### Crystals of two elements: volume per atom and density

Here are 12 crystals of two elements with their volume per atom and density. The values were calculated with revPBE+D4, using VASP 6.6.1. Unlike the other columns, the mean atomic mass is simply worked out from the formula and is not a computed result.

```
crystal	structure	mean atomic mass (u)	volume per atom (Å³)	density (g/cm³)
Au2Pb	cubic Laves	200.38	21.3	15.6
BiTe	R-3m	168.29	31.6	8.8
CdTe	zinc blende	120.00	34.6	5.8
Cu3Au	Cu3Au type	96.90	12.8	12.5
PbF2	fluorite	81.73	18.1	7.5
ScGa3	Cu3Au type	63.53	16.4	6.4
SnO2	rutile	50.24	12.3	6.8
SnO2	fluorite	50.24	11.1	7.5
CdF2	fluorite	50.14	13.8	6.1
ScAl3	Cu3Au type	31.48	16.6	3.1
MnO2	P-3m1	28.98	10.4	4.6
TiO2	I4_1/amd	26.62	11.4	3.9
```

Of the crystals in the table, CdTe has the largest volume per atom (34.6 Å³) and MnO2 the smallest volume per atom (10.4 Å³). As a rough guide, the crystals whose volume per atom is larger are mostly also the ones whose mean atomic mass is higher. The tendency does not hold for ScAl3 and Cu3Au. Although ScAl3 has a larger volume per atom (16.6 Å³ against 12.8 Å³), its mean atomic mass (31.48 u) is lower than that of Cu3Au (96.90 u). Averaged over the 4 crystals that contain oxygen, the volume per atom is 11.3 Å³. For the remaining crystals the mean is 20.7 Å³.